# Static permittivity and lattice parameter a in a set of crystals of space group R-3

We calculated the static permittivity and lattice parameter a of 8 crystals of space group R-3 with r2SCAN+D3(BJ)-ATM, using the unnamed plane-wave code, and the results are collected in the table. The mean atomic mass in the table is taken from the formula rather than from the calculations.

```
crystal,static relative permittivity,a (Å),mean atomic mass (u)
CaZnC2O6,9.27,4.8048,23
MgGeO3,10.05,4.9333,29
CdGeO3,12.26,5.1029,47
ZnGeO3,13.80,4.9584,37
SrTiO3,16.19,5.3668,37
CaTiO3,17.71,5.2739,27
HfZnO3,19.17,5.3257,58
Ba2LaTaO6,42.59,6.1447,69
```

As a rule, though not a strict one, the crystals with a larger lattice parameter a are also those with a higher static permittivity. One exception is CdGeO3 compared with ZnGeO3. Although the lattice parameter a of CdGeO3 is larger, at 5.1029 Å against 4.9584 Å, its static permittivity of 12.26 is lower than the 13.80 of ZnGeO3.